# Computed density, effective hole mass and effective electron mass for crystals of space group I-42m

The table below lists the density, effective hole mass and effective electron mass of 10 crystals of space group I-42m, all of which were calculated with LDA in GPAW.

| crystal | density (g/cm³) | hole mass (mₑ) | electron mass (mₑ) |
|---|---|---|---|
| Ga3AlAs4 | 4.977 | 0.12 | 0.1 |
| Al4GeSb2Se | 4.057 | 0.20 | 0.1 |
| Mg2AlCuSe4 | 4.123 | 0.56 | 0.1 |
| ZnCu2SiS4 | 4.239 | 0.47 | 0.2 |
| Rb2AlInSe4 | 4.832 | 0.55 | 0.2 |
| Li2CdSnS4 | 3.620 | 0.53 | 0.2 |
| Li2ZnSnS4 | 3.380 | 0.53 | 0.2 |
| ScAl2BiO6 | 6.866 | 0.91 | 0.3 |
| Na2SrGeS4 | 3.077 | 1.17 | 0.5 |
| LaYGa2O6 | 6.909 | 0.98 | 0.8 |

The density of LaYGa2O6, 6.909 g/cm³, is the highest in the set, whereas that of Na2SrGeS4, 3.077 g/cm³, is the lowest. Sorting the crystals by effective electron mass does not bring their density into any recognizable order. For the 4 crystals that contain sulfur, the mean density is 3.579 g/cm³, and for all other crystals in the table it is 5.294 g/cm³. These results say nothing about whether all of the crystals can be made, and some of them have so far existed only on paper.